# Maximum shift of a host atom, outward shift of the neighbours and defect formation energy for point defects in crystals that contain phosphorus

For 10 point defects in crystals that contain phosphorus, the table lists maximum shift of a host atom, outward shift of the neighbours and defect formation energy as calculated at the PET-OMAD-S level in UPET 0.3.1.

```
crystal     crystal structure                                                                      defect  max. shift of a host atom (Å)  mean outward shift of neighbours (Å)  defect formation energy (eV)
MoP                 NiAs type  Mo-on-P antisite, +1% biaxial strain in the (0001) plane, cell of 36 atoms                          0.283                                 0.154                           5.9
GaIn2AsP2                P3m1                                         In-on-As antisite, cell of 24 atoms                          0.219                                 0.115                           1.9
Al6AsP5                 P-4m2                            As-on-P antisite (site 3 of 3), cell of 48 atoms                          0.059                                 0.058                           0.3
YPbPS                  P4/mmm                                           S-on-P antisite, cell of 32 atoms                          0.087                                 0.055                          -1.0
WP2                      C2/m                                           P-on-W antisite, cell of 36 atoms                          0.122                                 0.038                           1.4
AlInSbP                  Pmm2                                          P-on-Al antisite, cell of 32 atoms                          0.210                                 0.002                           1.9
BaPtP                   P2_13                                                Ba vacancy, cell of 23 atoms                          0.138                                -0.022                           2.8
Ga2In2AsP3                R3m                                          P-on-As antisite, cell of 32 atoms                          0.080                                -0.061                          -0.2
Al3GaPN3                 P3m1                         N vacancy (next to 1 Al and 3 Ga), cell of 31 atoms                          0.237                                -0.105                           3.2
Nb4BP2C                 P-3m1                                           C-on-P antisite, cell of 32 atoms                          0.122                                -0.121                           2.4
```

The maximum shift of a host atom and the outward shift of the neighbours do not follow each other in any clear way here. At the top end of outward shift of the neighbours is the Mo-on-P antisite in MoP with 0.154 Å. At the bottom end is the C-on-P antisite in Nb4BP2C with -0.121 Å. The defect energies are for neutral defects, with atoms exchanged with the pure elements.